## Table of density and volume per atom for a set of crystals of space group P4/nmm

For 8 crystals of space group P4/nmm, the density and volume per atom have been calculated with TM, using VASP. The results are collected in the table below.

```
crystal  density (g/cm³)  volume per atom (Å³)
KCdP                4.05                 24.93
RbCdP               4.74                 26.70
CsCdP               5.33                 28.68
MgAuP               8.04                 17.37
LaPbO               8.45                 23.73
TaVSi               9.38                 15.35
TiAu               12.24                 16.60
HfTaSi             12.27                 17.48
```

The values of volume per atom are bounded by those of CsCdP and TaVSi, at 28.68 Å³ and 15.35 Å³ respectively. On the whole, volume per atom and density move in opposite directions across the table, although individual crystals depart from this.

CsCdP and KCdP form an exception: the larger volume per atom belongs to CsCdP (28.68 Å³, compared with 24.93 Å³), whereas its density (5.33 g/cm³) is higher than that of KCdP (4.05 g/cm³). The higher density of CsCdP relative to KCdP, despite its larger volume per atom, is explained by its mean atomic mass of 92 u, compared with 61 u for KCdP. Although the volume per atom of MgAuP (17.37 Å³) is close to that of HfTaSi (17.48 Å³), their densities differ markedly, at 8.04 g/cm³ and 12.27 g/cm³. Averaged over the 3 crystals that contain cadmium, the volume per atom is 26.77 Å³. For the remaining crystals the mean is 18.11 Å³.